## Computed substitution energy and change in volume per atom for tin-doped crystals that contain phosphorus

I calculated the substitution energy and change in volume per atom of 19 tin-doped crystals that contain phosphorus with MACE-MPA-0 in MACE and list the results in the table below.

| crystal | crystal structure | defect | substitution energy (eV) | change in volume (%) |
|---|---|---|---|---|
| AlTlAsP | R3m | Sn-doped, cell of 32 atoms | -0.45 | -0.090 |
| In2SbP | R3m | Sn-doped, cell of 28 atoms | 0.42 | -0.045 |
| Al3InP4 | P-4m2 | Sn-doped, cell of 32 atoms | 0.52 | -0.211 |
| GaIn2P3 | P3m1 | Sn-doped, cell of 24 atoms | 0.58 | -0.053 |
| GaInP2 | R3m | Sn-doped, cell of 32 atoms | 0.65 | -0.043 |
| Ga2In3As2P3 | R3m | Sn-doped, cell of 30 atoms | 0.66 | -0.011 |
| Al3Ga3Sb5P | P3m1 | Sn-doped, cell of 36 atoms | 0.66 | 1.031 |
| Al4Ga2Sb3As2P | Pm | Sn-doped, cell of 24 atoms | 0.68 | 1.781 |
| Al2SbP | P-4m2 | Sn-doped, cell of 32 atoms | 0.77 | 0.093 |
| Zn2SiGeP4 | I-4 | Sn-doped, cell of 32 atoms | 0.83 | 2.471 |
| Al4SbP3 | P-43m | Sn-doped, cell of 32 atoms | 0.87 | 0.246 |
| GaIn3As2P2 | P-4m2 | Sn-doped, cell of 32 atoms | 0.87 | 1.426 |
| Ga5As4P | I-4 | Sn-doped, cell of 30 atoms | 0.88 | 1.318 |
| Ga2In4As5P | P3m1 | Sn-doped, cell of 36 atoms | 0.97 | 1.160 |
| AlGa3P4 | P-43m | Sn-doped, cell of 32 atoms | 1.04 | 1.351 |
| Al3As2P | Imm2 | Sn-doped, cell of 30 atoms | 1.13 | 0.776 |
| Ga2InAsP2 | Imm2 | Sn-doped, cell of 30 atoms | 1.16 | 1.467 |
| Fe4AsP | P4mm | Sn-doped, cell of 24 atoms | 1.25 | 2.925 |
| AlInP2 | R3m | Sn-doped, cell of 28 atoms | 1.26 | 2.477 |

In terms of change in volume per atom, Sn-doped Fe4AsP (2.925 %) and Sn-doped Al3InP4 (-0.211 %) mark the two ends of the set. A higher substitution energy mostly goes along with a larger change in volume per atom in this set.

An exception is found for Sn-doped Al3As2P and Sn-doped Al4Ga2Sb3As2P: the substitution energy of Sn-doped Al3As2P is higher (1.13 eV against 0.68 eV), yet its change in volume per atom is smaller (0.776 % against 1.781 %). I find another exception in Sn-doped Ga2In4As5P and Sn-doped Zn2SiGeP4. With 0.97 eV against 0.83 eV, Sn-doped Ga2In4As5P has the higher substitution energy, but its change in volume per atom is smaller than that of Sn-doped Zn2SiGeP4, at 1.160 % compared with 2.471 %.

All defects are neutral, and their energies refer to atoms exchanged with the pure elements.